# Table of change in volume per atom and maximum gap near the Fermi level for tin-doped crystals

CP2K calculations with PBE supplied the change in volume per atom and maximum gap near the Fermi level of the 9 tin-doped crystals tabulated below.

```
crystal,crystal structure,defect,change in volume (%),max. gap near the Fermi level (eV)
Al2InP3,Cmc2_1,"Sn-doped, cell of 36 atoms",0.40,1.1
Al2InAsP2,Imm2,"Sn-doped, cell of 30 atoms",0.61,1.0
Al3SbAs2,I-4m2,"Sn-doped, cell of 30 atoms",0.20,0.9
NbZn2BiN4,Pm,"Sn-doped, −0.75% biaxial strain in the (010) plane, cell of 32 atoms",-0.80,0.8
Al2AsP,P-4m2,"Sn-doped, cell of 32 atoms",1.84,0.7
K2NbSbO6,Fm-3m,"Sn-doped, cell of 40 atoms",1.42,0.7
Al5GaAs6,Pmm2,"Sn-doped, cell of 24 atoms",2.44,0.5
Mg2Ge,antifluorite,"Sn-doped, cell of 48 atoms",1.27,0.4
ZrHfSi2S2,P4mm,"Sn-doped, cell of 24 atoms",2.80,0.3
```

- A larger maximum gap near the Fermi level goes, on the whole, with a smaller change in volume per atom.
- Sn-doped Al2InP3 runs against this tendency: its maximum gap near the Fermi level of 1.1 eV is larger than that of Sn-doped NbZn2BiN4 (0.8 eV), yet its change in volume per atom, 0.40 %, is larger than the -0.80 % of Sn-doped NbZn2BiN4.
- A further exception is Sn-doped Al2AsP: its maximum gap near the Fermi level of 0.7 eV is larger than the 0.4 eV of Sn-doped Mg2Ge, yet its change in volume per atom of 1.84 % is larger than that of Sn-doped Mg2Ge (1.27 %).